### Films with (11-20) faces that contain arsenic and their calculated density of states near the Fermi level and work function

The table below lists the density of states near the Fermi level and work function of 6 films with (11-20) faces that contain arsenic, all of which were calculated with HSE06 in the unnamed code. All calculations start from structures that had previously been relaxed with PBEsol.

\begin{tabular}{lrrrr}
\hline
crystal & crystal structure & film & DOS within 0.2 eV of the Fermi level (states/eV per atom) & work function (eV) \\
\hline
Hf2AsP(11-20) & P6\_3/mmc & 9.2 Å & 0.3 & 3.87 \\
Ba2CoPdAs2(11-20) & – & 9 Å, Co at the surface & 0.3 & 3.13 \\
BaPdAs(11-20) & – & 9 Å, Pd at the surface & 0.4 & 3.27 \\
SrPdAs(11-20) & P6\_3/mmc & 6.4 Å & 0.5 & 3.35 \\
Ba2NiPdAs2(11-20) & – & 9 Å, Ni at the surface & 0.6 & 3.12 \\
Ba2PdPtAs2(11-20) & – & 9 Å, Pt at the surface & 0.6 & 3.43 \\
\hline
\end{tabular}

Knowing the density of states near the Fermi level of a crystal in this table tells us little about its work function. The work function ranges from 3.12 eV for Ba2NiPdAs2(11-20) up to 3.87 eV for Hf2AsP(11-20).